# Maximum atomic spin moment and gap between filled and empty levels of point defects in crystals that contain silicon

The table lists the maximum atomic spin moment and gap between filled and empty levels of 7 point defects in crystals that contain silicon, calculated with PBE+D3 in VASP 6.6.1. Structural relaxation was done separately, with PBE.

```
crystal	crystal structure	defect	max. spin moment of an atom (μB)	gap between filled and empty levels (eV)
SiC	P6_3mc	C interstitial, cell of 73 atoms	0.343	0.1
Si4SnC5	R3m	Si vacancy (site 1 of 4), cell of 29 atoms	0.001	0.0
Si3N4	I-43d	6.25% C	0.346	0.9
SiO2	I-42d	middle pair of N dopants, cell of 24 atoms	0.551	0.7
Si5GeN8	I-4	Si vacancy (site 2 of 2), cell of 27 atoms	0.435	0.0
Si2GeO6	C2	Ag-doped, cell of 36 atoms	0.180	0.2
Si3Ge3N8	Pm	Ge vacancy (site 2 of 3), cell of 41 atoms	0.723	0.0
```

Within this set, gap between filled and empty levels and maximum atomic spin moment appear unrelated. For the 3 crystals that contain germanium, the mean gap between filled and empty levels is 0.1 eV, compared with 0.4 eV for all other entries.